## Calculated minimum optical phonon frequency, mean nearest-neighbour distance, maximum zone-centre phonon frequency without LO shift and density of crystals that contain carbon

Using PET-OMat-S in UPET, we calculate the minimum optical phonon frequency, mean nearest-neighbour distance, maximum zone-centre phonon frequency without LO shift and density for each of 11 crystals that contain carbon. The table shows the values.

| crystal | min. optical phonon at Γ (cm⁻¹) | mean nearest-neighbour distance (Å) | max. phonon at Γ, no LO shift (cm⁻¹) | density (g/cm³) |
|---|---|---|---|---|
| SiC3 (P6_3mc) | 203.4 | 1.655 | 1110.67 | 3.244 |
| LiInB2C2 (P-3m1) | −72.0 | 1.942 | 943.60 | 4.579 |
| MoSiC2 (P-4m2) | 213.5 | 1.935 | 684.96 | 5.244 |
| TiCr4C5 (R-3m) | 90.9 | 2.046 | 702.43 | 5.984 |
| GeSn6C5 (Cm) | 62.0 | 2.242 | 584.90 | 6.404 |
| La3Sc3Tl2C2 (P-4m2) | −231.2 | 2.598 | 494.81 | 6.866 |
| Nb2C (R-3m) | 172.2 | 2.196 | 626.91 | 7.598 |
| TaSiC2 (R3m) | 143.6 | 1.971 | 722.27 | 7.799 |
| Hf2TaNbC4 (Pmmm) | −308.2 | 2.232 | 685.33 | 11.054 |
| Y2GaRe4GeC2 (Amm2) | 82.2 | 2.227 | 857.50 | 11.098 |
| TaRuCN (P-6) | −89.8 | 2.052 | 663.76 | 11.333 |

In most cases, a higher minimum optical phonon frequency goes with a smaller mean nearest-neighbour distance. Nb2C and LiInB2C2 go against this tendency. The minimum optical phonon frequency of Nb2C is higher (172.2 cm⁻¹ against −72.0 cm⁻¹), yet its mean nearest-neighbour distance is larger (2.196 Å against 1.942 Å). MoSiC2 has the highest minimum optical phonon frequency in the table, 213.5 cm⁻¹, and Hf2TaNbC4 has the lowest minimum optical phonon frequency, −308.2 cm⁻¹. For the remaining crystals the mean minimum optical phonon frequency is −36.7 cm⁻¹, while for the 3 that contain silicon it is 186.8 cm⁻¹. Negative values in the phonon table stand for imaginary frequencies. They tell us that this form of the structure is not stable.